# Calculated formation energy, volume per atom, lattice parameter b and lattice parameter c of crystals of space group Pmm2 that contain tellurium

The table below lists the formation energy, volume per atom, lattice parameter b and lattice parameter c of 7 crystals of space group Pmm2 that contain tellurium, as calculated with rev-vdW-DF2 in Quantum ESPRESSO.

```
crystal	formation energy (eV/atom)	volume per atom (Å³)	b (Å)	c (Å)
Ta3MoTe2Se6	-0.625	22.96	13.386	6.058
Pt3MoTe2Se6	-0.100	21.94	12.163	6.126
ReW2MoTe8	-0.008	25.63	14.254	6.164
TiWMo2Te8	-0.243	25.82	13.867	6.243
NbReW2Te8	-0.116	25.86	14.133	6.158
NbW2MoTe8	-0.169	25.86	13.940	6.206
W3MoTe2Se6	-0.437	21.93	13.444	5.818
```

Among these crystals, TiWMo2Te8 has the largest lattice parameter c and W3MoTe2Se6 the smallest. In most cases, the crystals whose lattice parameter c is larger are also those whose volume per atom is larger. Consider, as a counterexample, TiWMo2Te8 and NbReW2Te8. The lattice parameter c is 6.243 Å for TiWMo2Te8 and 6.158 Å for NbReW2Te8, whereas the volume per atom is 25.82 Å³ and 25.86 Å³, so the volume per atom of TiWMo2Te8 is smaller despite its larger lattice parameter c. If we separate the 3 crystals that contain selenium from the rest, we find a mean lattice parameter c of 6.001 Å for them and of 6.193 Å for the others.